# Calculated formation energy, minimum direct gap and volume per atom of crystals of space group P-43m

Below are calculated values for 12 crystals of space group P-43m. The table gives the formation energy, minimum direct gap and volume per atom, computed with SCAN in VASP.

| crystal | formation energy (eV/atom) | minimum direct gap (eV) | volume per atom (Å³) |
|---|---|---|---|
| NbAg3Se4 | -0.450 | 1.93 | 28.971 |
| In4As3P | -0.323 | 0.18 | 27.482 |
| NbAu3Se4 | -0.386 | 0.90 | 26.514 |
| Al4SbAs3 | -0.471 | 1.01 | 24.355 |
| GaIn3P4 | -0.345 | 1.13 | 24.206 |
| NbCu3Se4 | -0.563 | 1.95 | 22.273 |
| Al4As3P | -0.634 | 1.65 | 22.185 |
| Ga4As3P | -0.393 | 1.03 | 22.041 |
| Si3Ge5 | 0.025 | 0.69 | 21.701 |
| Si3As4 | -0.033 | 0.81 | 21.442 |
| Si3P4 | -0.140 | 0.79 | 18.589 |
| GaB3P4 | -0.271 | 0.71 | 13.563 |

Of all crystals in the table, NbCu3Se4 has the largest minimum direct gap and In4As3P the smallest. As a tendency, the formation energy is lower in crystals whose minimum direct gap is larger.

Si3As4 and In4As3P go against this. Si3As4 has a larger minimum direct gap (0.81 eV against 0.18 eV), yet its formation energy is higher (-0.033 eV/atom against -0.323 eV/atom). Consider the series NbCu3Se4 1.95 eV, NbAg3Se4 1.93 eV, NbAu3Se4 0.90 eV. One element moves down its group, and the minimum direct gap goes down each time.